The table below lists the calculated band gap and effective hole mass of 7 crystals of space group Cm. All values were obtained with MVS in VASP. The calculations start from structures that had already been relaxed with HSE06.

```
crystal,band gap (eV),hole mass (mₑ)
MgNbVO6,3.026,2.166
Ag3TeC3S2N3,3.006,0.737
Ag3Te2C3SN3,2.738,0.615
Ag2HgSiTe3O,1.321,0.506
Ag2HgSiTe3S,1.355,0.351
Al2GaCd3Sb3Te3,2.029,0.249
AlGa2Cd3Sb3Te3,1.678,0.222
```

The effective hole mass ranges from 0.222 mₑ for AlGa2Cd3Sb3Te3 up to 2.166 mₑ for MgNbVO6. Crystals with a larger band gap tend to have a larger effective hole mass as well. The trend does not hold for Al2GaCd3Sb3Te3 and Ag2HgSiTe3O. Although the band gap of Al2GaCd3Sb3Te3, 2.029 eV, is larger than that of Ag2HgSiTe3O, 1.321 eV, its effective hole mass is smaller, at 0.249 mₑ against 0.506 mₑ. MgNbVO6 and Ag3TeC3S2N3 have nearly the same band gap (3.026 eV and 3.006 eV), but their effective hole mass differs clearly, at 2.166 mₑ and 0.737 mₑ.